For each of 8 crystals that contain silicon, the table records the extinction coefficient at 193 nm, formation energy and extinction coefficient at 589 nm as calculated with HSE06 in VASP.

| crystal | structure | extinction coefficient at 193 nm | formation energy (eV/atom) | extinction coefficient at 589 nm |
|---|---|---|---|---|
| SiO2 | P3_221 | 0.000 | -2.9724 | 0.00 |
| SiN2 | Pa-3 | 0.000 | -0.6324 | 0.00 |
| Zn2SiO4 | I-42d | 0.172 | -2.1831 | 0.00 |
| Zn4SiGeO8 | I-4 | 0.217 | -1.9309 | 0.00 |
| MgCuAgSiSe4 | I-4 | 1.449 | -0.6571 | 0.07 |
| GeSiO3 | cubic perovskite | 1.611 | -1.7273 | 0.00 |
| CdCu2SiTe4 | Aem2 | 2.145 | -0.2882 | 0.48 |
| MgSiP2 | I-42d | 2.645 | -0.4943 | 0.00 |

There is a general tendency for the formation energy to be higher in crystals with a higher extinction coefficient at 193 nm. The tendency does not hold for Zn4SiGeO8 and SiN2. With an extinction coefficient at 193 nm of 0.217, Zn4SiGeO8 exceeds SiN2 (0.000), while its formation energy of -1.9309 eV/atom is lower than the -0.6324 eV/atom of SiN2. Splitting the table gives a mean formation energy of -2.2034 eV/atom for the 4 crystals that contain oxygen and of -0.5180 eV/atom for all others. The formation energy ranges from -2.9724 eV/atom for SiO2 to -0.2882 eV/atom for CdCu2SiTe4.